Films with (010) faces: electron affinity and minimum direct gap

Listed here are 16 films with (010) faces with their electron affinity and minimum direct gap, all calculated with HSE06@PBE using GPAW. All crystal structures were relaxed beforehand with r2SCAN.

<table>
<tr><th>crystal</th><th>crystal structure</th><th>film</th><th>electron affinity (eV)</th><th>minimum direct gap (eV)</th></tr>
<tr><td>KClO3(010)</td><td>P2_1/m</td><td>14.0 Å</td><td>0.93</td><td>7.0</td></tr>
<tr><td>AlGaO3(010)</td><td>Cc</td><td>8.4 Å</td><td>3.55</td><td>5.0</td></tr>
<tr><td>TaNbO5(010)</td><td>P2_1/m</td><td>5.7 Å</td><td>3.10</td><td>4.5</td></tr>
<tr><td>CsGeBr2Cl(010)</td><td>Cm</td><td>4.0 Å</td><td>2.07</td><td>4.3</td></tr>
<tr><td>HfO2(010)</td><td>P2_1/c</td><td>10.3 Å</td><td>1.54</td><td>3.3</td></tr>
<tr><td>InAgS2(010)</td><td>Pna2_1</td><td>4.1 Å</td><td>3.71</td><td>3.2</td></tr>
<tr><td>Zn3SeS2(010)</td><td>Imm2</td><td>5.8 Å</td><td>3.34</td><td>3.1</td></tr>
<tr><td>MgCd2Te2Se(010)</td><td>Cm</td><td>6.7 Å</td><td>3.47</td><td>2.6</td></tr>
<tr><td>CsO(010)</td><td>Immm</td><td>9.5 Å</td><td>1.03</td><td>2.6</td></tr>
<tr><td>Na3BiO4(010)</td><td>P2/c</td><td>13.4 Å</td><td>3.55</td><td>2.5</td></tr>
<tr><td>YGaIn2N4(010)</td><td>Cm</td><td>3.6 Å</td><td>2.48</td><td>2.5</td></tr>
<tr><td>AlGa2As2P(010)</td><td>Imm2</td><td>4.0 Å</td><td>3.35</td><td>2.5</td></tr>
<tr><td>TaTlS3(010)</td><td>Pnma</td><td>3.5 Å</td><td>4.55</td><td>2.4</td></tr>
<tr><td>GaAlAs2(010)</td><td>Cm</td><td>6.0 Å</td><td>4.19</td><td>1.7</td></tr>
<tr><td>In3AsP2(010)</td><td>Imm2</td><td>12.6 Å</td><td>4.06</td><td>1.3</td></tr>
<tr><td>GeSnTe2(010)</td><td>Cm</td><td>6.4 Å</td><td>4.05</td><td>1.1</td></tr>
</table>

Crystals with a larger electron affinity tend to have a smaller minimum direct gap. The tendency does not hold for AlGaO3(010) and CsO(010). Here the crystal with the larger electron affinity, AlGaO3(010) (3.55 eV against 1.03 eV), has the larger minimum direct gap (5.0 eV against 2.6 eV). InAgS2(010) and YGaIn2N4(010) likewise break the trend. The electron affinity of InAgS2(010) is larger, at 3.71 eV compared with 2.48 eV, whereas its minimum direct gap is larger: 3.2 eV against 2.5 eV for YGaIn2N4(010). Taking the 6 crystals that contain oxygen separately gives a mean electron affinity of 2.28 eV, while the remaining crystals average 3.53 eV.